### Computed density and volume per atom of crystals of the CsCl type

For 10 crystals of the CsCl type, the table gives the density and volume per atom that VASP yields at the HF level. The formula alone fixes the mean atomic mass, so the calculations do not affect it.

| crystal | density (g/cm³) | mean atomic mass (u) | volume per atom (Å³) |
|---|---|---|---|
| PbS | 7.5 | 120 | 26.36 |
| SnTe | 6.4 | 123 | 32.09 |
| AlRu | 7.9 | 64 | 13.42 |
| TiAl | 3.7 | 37 | 16.81 |
| ZnO | 7.2 | 41 | 9.39 |
| NbSi | 6.2 | 60 | 16.22 |
| HfGe | 10.4 | 126 | 20.02 |
| MgB | 2.3 | 18 | 12.66 |
| HfN | 14.6 | 96 | 10.97 |
| SiF | 2.6 | 24 | 15.19 |

Of all entries, HfN has the highest density, at 14.6 g/cm³, and MgB has the lowest, at 2.3 g/cm³. Where the mean atomic mass is higher, the density is usually higher too. An exception is SnTe, whose mean atomic mass of 123 u is higher than that of AlRu (64 u), while its density, 6.4 g/cm³, is lower than that of AlRu, 7.9 g/cm³. SnTe is the less dense of the two although its atoms are heavier. The reason is that they take up more room, with a volume per atom of 32.09 Å³ against 13.42 Å³ for AlRu.